Crystals of space group I4mm: formation energy, mean nearest-neighbour distance and density

Calculations with PET-OMat-S, run in UPET 0.3.1, supply the formation energy, mean nearest-neighbour distance and density of the 15 crystals of space group I4mm in the table. We derive the mean atomic mass from the formula rather than from the calculations.

| crystal | formation energy (eV/atom) | mean nearest-neighbour distance (Å) | density (g/cm³) | mean atomic mass (u) |
|---|---|---|---|---|
| AlCuRu | -0.18 | 2.5547 | 8.021 | 63.87 |
| SnPb4Te2S3 | -0.44 | 2.9622 | 7.186 | 129.89 |
| FeNi3Pt | -0.04 | 2.5205 | 11.732 | 85.40 |
| Ti2VMo2N5 | -1.00 | 2.0913 | 7.002 | 40.86 |
| Ti2CrC2N | -0.81 | 2.0913 | 5.376 | 30.96 |
| VCoNiSi6 | -0.31 | 2.3444 | 4.524 | 37.45 |
| AlFeMo | -0.22 | 2.5088 | 7.452 | 59.59 |
| VSiGe | -0.22 | 2.6018 | 6.051 | 50.55 |
| YInBN3 | 0.02 | 1.6907 | 5.393 | 42.76 |
| Fe2Co2NiRu | 0.06 | 2.5061 | 9.255 | 64.89 |
| Al2NiAgRu | -0.42 | 2.5620 | 7.671 | 64.32 |
| ZrTi3CrN5 | -1.48 | 2.0813 | 5.868 | 35.69 |
| Mn2Fe2Co | 0.05 | 2.4297 | 8.272 | 56.10 |
| AlWMo | -0.08 | 2.6996 | 10.814 | 102.26 |
| Cu2AgAuSn2 | -0.04 | 2.7242 | 9.889 | 111.56 |

The mean nearest-neighbour distance ranges from 1.6907 Å for YInBN3 to 2.9622 Å for SnPb4Te2S3. As a rule, the crystals with the higher mean atomic mass also show the larger mean nearest-neighbour distance. One exception involves Fe2Co2NiRu and VSiGe. Although Fe2Co2NiRu has the higher mean atomic mass, with 64.89 u against 50.55 u, its mean nearest-neighbour distance of 2.5061 Å is smaller than that of VSiGe, 2.6018 Å.